We calculate the change in volume per atom and maximum gap near the Fermi level of 13 point defects in crystals that contain fluorine with PBEsol, running VASP 6.6.1, and collect the results in this table.

| crystal | crystal structure | defect | change in volume (%) | max. gap near the Fermi level (eV) |
|---|---|---|---|---|
| CdSnF6 | R-3 | Ga-doped, cell of 32 atoms | -2.04 | 3.271 |
| KBiF6 | P4_2/mcm | Sb-doped, cell of 32 atoms | -1.18 | 3.041 |
| LiNbF6 | R-3 | 4.17% O | -0.70 | 3.239 |
| Cs2NaYF6 | Fm-3m | Lu-doped, cell of 40 atoms | -0.38 | 6.214 |
| Mg3CdF8 | Cmcm | Li-doped, cell of 24 atoms | -0.14 | 5.250 |
| CsHF2 | I4/mcm | O-doped, cell of 32 atoms | 0.38 | 5.016 |
| CsF | rock salt | Ba-doped, cell of 32 atoms | 1.29 | 5.111 |
| RbZnF3 | cubic perovskite | Al-doped, cell of 40 atoms | 1.36 | 3.419 |
| RbCaF3 | cubic perovskite | Ra-doped, cell of 35 atoms | 1.81 | 6.266 |
| LaH2F | P6/mmm | 12.5% O | 1.97 | 2.642 |
| BaBrF | P4/nmm | 25% Te | 3.56 | 3.099 |
| KBe2BO3F2 | R32 | S-doped, cell of 36 atoms | 5.45 | 4.178 |
| K2AlF5 | P4/mmm | Hg-doped, cell of 32 atoms | 5.49 | 3.806 |

At 6.266 eV, the maximum gap near the Fermi level of Ra-doped RbCaF3 is the largest in the table. LaH2F with 12.5% O sits at the other end with 2.642 eV. The change in volume per atom varies without any clear dependence on the maximum gap near the Fermi level. For the 3 crystals that contain caesium, the maximum gap near the Fermi level averages 5.447 eV, compared with 3.821 eV for the rest.